**Fermi velocities of crystals of three elements from calculation**

We calculated the Fermi velocities of 19 crystals of three elements with PBE, using SIESTA, and collect the results in the table below. The mean atomic mass is determined by the composition and is therefore not an outcome of the calculations.

```
crystal     structure  mean Fermi velocity (×10⁵ m/s)  mean atomic mass (u)
TiMoC            P3m1                             2.0                 51.94
AlCoNi           P3m1                             2.2                 48.20
Ti2NiRu        P4/mmm                             2.9                 63.87
CrMoC2          P-3m1                             2.9                 42.99
RuWN2            P3m1                             3.5                 78.23
ZrVN2           P-6m2                             3.6                 42.55
CrMoC            P3m1                             4.2                 53.32
Al2RhIr       Heusler                             4.4                 87.27
WSiC2            P3m1                             4.6                 58.99
NbIrRu2        P4/mmm                             4.6                121.82
TiNbGe2          Amm2                             5.5                 71.51
NiAu2Sn         F-43m                             5.9                142.84
Hg2AsBr          P3m1                             6.5                139.00
NbWMo2           Cmm2                             6.9                117.16
LiGa2Ru       Heusler                             7.0                 61.86
TaSiGe           I4mm                             7.8                 93.89
Zn2PdPt        P4/mmm                             8.2                108.06
Al2PtIr        P4/mmm                             8.7                110.32
PtIrSi   half-Heusler                            10.0                138.46
```

The mean atomic mass and the Fermi velocity are positively correlated: where the mean atomic mass is higher, the Fermi velocity is usually higher too. For NbIrRu2 and LiGa2Ru the trend is reversed: NbIrRu2 has the higher mean atomic mass of the two (121.82 u against 61.86 u), while its Fermi velocity is lower (4.6 ×10⁵ m/s against 7.0 ×10⁵ m/s). NiAu2Sn and Zn2PdPt provide another counterexample, since NiAu2Sn combines the higher mean atomic mass of the two (142.84 u vs. 108.06 u) with a Fermi velocity that is lower than that of Zn2PdPt (5.9 ×10⁵ m/s vs. 8.2 ×10⁵ m/s).